Computed values of maximum gap near the Fermi level and change in volume per atom for point defects in crystals that contain arsenic

Listed below are the maximum gap near the Fermi level and change in volume per atom of 12 point defects in crystals that contain arsenic. None of the values is taken from experiment: each was calculated with PBE, with VASP 6.6.1 used for the runs.

| crystal | crystal structure | defect | max. gap near the Fermi level (eV) | change in volume (%) |
|---|---|---|---|---|
| AlInAs2 | P-4m2 | 6.25% Si | 0.456 | −0.1 |
| Ga4AsP3 | Cm | 16.7% Si | 0.611 | 1.1 |
| Al3InAs3P | R3m | S-doped, cell of 48 atoms | 0.580 | 0.0 |
| Tl3AsSe3 | R3m | I-doped, cell of 28 atoms | 0.545 | 1.8 |
| Al2AsP | Cm | Cd-doped, cell of 36 atoms | 1.219 | 1.1 |
| In5AsP4 | I-4m2 | 20% Cd | 0.224 | −0.4 |
| RuAs2 | Pnnm | Rh-doped, cell of 24 atoms | 0.281 | 0.3 |
| CdSiAs2 | I-42d | Al-doped, cell of 32 atoms | 0.328 | −0.6 |
| AlAs | zinc blende | 12.5% Zn | 1.380 | −0.2 |
| BAs | wurtzite | P-doped, cell of 36 atoms | 1.133 | −0.9 |
| AlGaSbAs | P3m1 | 25% Si | 0.332 | −0.7 |
| NaMgAs | P4/nmm | S-doped, cell of 24 atoms | 0.768 | 0.5 |

No clear relation between the maximum gap near the Fermi level and the change in volume per atom can be seen in this table. At one end of the range lies I-doped Tl3AsSe3, whose change in volume per atom of 1.8 % is the largest in the table. At the other end lies P-doped BAs, with −0.9 %.